# Calculated defect formation energy, outward shift of the neighbours and maximum shift of a host atom for platinum vacancies in crystals that contain silicon

We calculated the defect formation energy, outward shift of the neighbours and maximum shift of a host atom of 9 platinum vacancies in crystals that contain silicon with MACE-MPA-0, using MACE. The results are collected in the table.

| crystal | crystal structure | defect | defect formation energy (eV) | mean outward shift of neighbours (Å) | max. shift of a host atom (Å) |
|---|---|---|---|---|---|
| NiPtSi | I-4m2 | Pt vacancy, cell of 23 atoms | 2.4 | -0.08 | 0.083 |
| NiPtSi2 | P4mm | Pt vacancy, cell of 31 atoms | 1.8 | -0.07 | 0.120 |
| ZrPtSi2 | Pmn2_1 | Pt vacancy, cell of 31 atoms | 1.7 | -0.05 | 0.143 |
| HfPtSi2 | Pmn2_1 | Pt vacancy, cell of 31 atoms | 1.7 | -0.05 | 0.172 |
| Ni6Pt2Si3Ge | Pm | Pt vacancy (next to 7 Ni, 1 Pt and 5 Si), cell of 23 atoms | 1.3 | -0.06 | 0.195 |
| NiPt3Si4 | Pm | Pt vacancy (site 3 of 3), cell of 31 atoms | 1.9 | -0.11 | 0.236 |
| Pt4Si3Ge | Pm | Pt vacancy (site 1 of 4), cell of 31 atoms | 1.8 | -0.12 | 0.243 |
| CoNiPtSi6 | P3m1 | Pt vacancy, cell of 35 atoms | 2.6 | -0.27 | 0.389 |
| Pt2Si3 | P6_3/mmc | Pt vacancy, cell of 39 atoms | 2.7 | -0.11 | 0.547 |

The defect formation energy and the outward shift of the neighbours mostly moved in opposite directions: where the defect formation energy was higher, the outward shift of the neighbours was usually smaller. The Pt vacancy in NiPtSi and the Pt vacancy in Pt4Si3Ge went against the tendency. The defect formation energy was higher for the Pt vacancy in NiPtSi (2.4 eV) than for the Pt vacancy in Pt4Si3Ge (1.8 eV), while the outward shift of the neighbours of the Pt vacancy in NiPtSi (-0.08 Å) was larger than that of the Pt vacancy in Pt4Si3Ge (-0.12 Å). Defect energies are for neutral defects, with atoms exchanged with the pure elements.